This table collects calculated values of change in volume per atom, distance to the site's neighbours and maximum atomic spin moment for 11 bismuth-doped crystals that contain sulfur. The calculations used r2SCAN as implemented in the unnamed code.

```
crystal   crystal structure                      defect  change in volume (%)  mean distance to neighbours (Å)  max. spin moment of an atom (μB)
Sc2S3                  Fddd  Bi-doped, cell of 40 atoms                   1.8                            2.973                             0.352
Zn5Se2S3              I-4m2  Bi-doped, cell of 50 atoms                   2.3                            2.760                             0.217
ZnS                wurtzite  Bi-doped, cell of 36 atoms                   3.1                            2.758                             0.272
MnS                   I-4m2  Bi-doped, cell of 32 atoms                   2.5                            2.749                             4.129
CoS               NiAs type  Bi-doped, cell of 36 atoms                  16.7                            2.722                             2.067
KAuS                   Cmcm  Bi-doped, cell of 24 atoms                   4.1                            2.655                             0.203
GeS2                   Fdd2  Bi-doped, cell of 36 atoms                  −3.4                            2.624                             0.229
SiS2                  I-42d  Bi-doped, cell of 48 atoms                   3.0                            2.586                             0.138
BeCd3S4               P-43m  Bi-doped, cell of 32 atoms                   2.9                            2.494                             0.198
BeS             zinc blende  Bi-doped, cell of 54 atoms                   2.2                            2.390                             0.184
AgCSN                  C2/c  Bi-doped, cell of 32 atoms                   3.8                            2.241                             0.134
```

As a rule, a larger maximum atomic spin moment goes with a larger distance to the site's neighbours, though the rule need not hold for every pair. Compare Bi-doped CoS with Bi-doped Zn5Se2S3. The maximum atomic spin moment is 2.067 μB for Bi-doped CoS and 0.217 μB for Bi-doped Zn5Se2S3. The distance to the site's neighbours, however, is 2.722 Å for Bi-doped CoS and 2.760 Å for Bi-doped Zn5Se2S3, so it is smaller for Bi-doped CoS. The comparison of Bi-doped MnS and Bi-doped Sc2S3 likewise runs against the tendency. Bi-doped MnS has a maximum atomic spin moment of 4.129 μB, which is larger than the 0.352 μB of Bi-doped Sc2S3. Its distance to the site's neighbours of 2.749 Å is nevertheless smaller than the 2.973 Å of Bi-doped Sc2S3. Of all crystals in the table, Bi-doped Sc2S3 has the largest distance to the site's neighbours, at 2.973 Å. The smallest distance to the site's neighbours belongs to Bi-doped AgCSN, at 2.241 Å.